The following table gathers 12 crystals that contain calcium. For each of them, the volume per atom, effective electron mass and minimum direct gap were obtained by calculation with r2SCAN in VASP 6.6.1.

```
crystal       structure  volume per atom (Å³)  electron mass (mₑ)  minimum direct gap (eV)
Ca2ZrSnO6          I4/m                  12.9               0.592                    4.934
CaHfAl2O6         I-42m                   9.7               1.030                    3.611
CaInBr3            Pnma                  33.7               0.648                    3.223
CaCu2GeSe2S2         C2                  22.1               0.224                    1.400
Ca2YNbO6             Cc                  14.7               3.083                    3.893
CaZrIn2O6           R32                  13.1               0.483                    3.543
SrCaZr2O6         I-42m                  13.6               0.878                    4.322
SrCaGaSbO6          I-4                  11.9               0.331                    2.561
CaHf2PbO6          Amm2                  13.5               0.772                    3.853
Ca2AuN          Heusler                  18.9               0.171                    0.817
CaBr2              Pnnm                  33.1               0.802                    5.189
Ba2Ca2BiPS         I4mm                  33.8               0.259                    0.737
```

The minimum direct gap spans a range from 0.737 eV for Ba2Ca2BiPS up to 5.189 eV for CaBr2. Crystals with a larger minimum direct gap tend to have a larger effective electron mass as well, though the rule is not without exceptions. Exceptions exist, and Ca2ZrSnO6 and CaHfAl2O6 provide one. Although Ca2ZrSnO6 has the larger minimum direct gap of the two, 4.934 eV against 3.611 eV, its effective electron mass of 0.592 mₑ is smaller than that of CaHfAl2O6, 1.030 mₑ. Compare Ca2YNbO6 and CaHf2PbO6, whose minimum direct gap values, 3.893 eV and 3.853 eV, nearly coincide. The effective electron mass is 3.083 mₑ for Ca2YNbO6 and 0.772 mₑ for CaHf2PbO6, a clear difference.